**Results for crystals of space group C2/m: net spin moment per atom, density of states near the Fermi level and degree of spin polarisation near the Fermi level**

This table holds calculated net spin moment per atom, density of states near the Fermi level and degree of spin polarisation near the Fermi level for 10 crystals of space group C2/m. The calculations used PBE and were run in Quantum ESPRESSO. The mean atomic mass is not a calculated result. It follows from the formula.

| crystal | net moment per atom (μB) | DOS within 0.2 eV of the Fermi level (states/eV per atom) | mean atomic mass (u) | degree of spin polarisation (%) |
|---|---|---|---|---|
| Cr3Te4 | 1.429 | 0.34 | 95.20 | 90.18 |
| Al5Co2Ir3 | 0.047 | 0.37 | 82.94 | 42.49 |
| MgCo2Sn2S2 | 0.123 | 0.49 | 63.39 | 2.99 |
| MnSb4 | 0.521 | 0.55 | 108.40 | 21.90 |
| FeGe | 0.741 | 0.67 | 64.24 | 23.63 |
| MnFeNi4Pt2 | 1.223 | 0.70 | 91.96 | 41.62 |
| Co3Se4 | 0.033 | 0.77 | 70.38 | 10.47 |
| FeNi3 | 1.165 | 1.22 | 57.98 | 73.63 |
| FeNi6 | 0.940 | 1.28 | 58.29 | 73.92 |
| Ni5Au2 | 0.403 | 1.74 | 98.20 | 78.63 |

The density of states near the Fermi level ranges from 0.34 states/eV per atom for Cr3Te4 to 1.74 states/eV per atom for Ni5Au2. The density of states near the Fermi level does not follow the mean atomic mass in any clear way in these data. Of the crystals listed, 4 contain nickel. Their mean density of states near the Fermi level is 1.23 states/eV per atom, against 0.53 states/eV per atom for the others.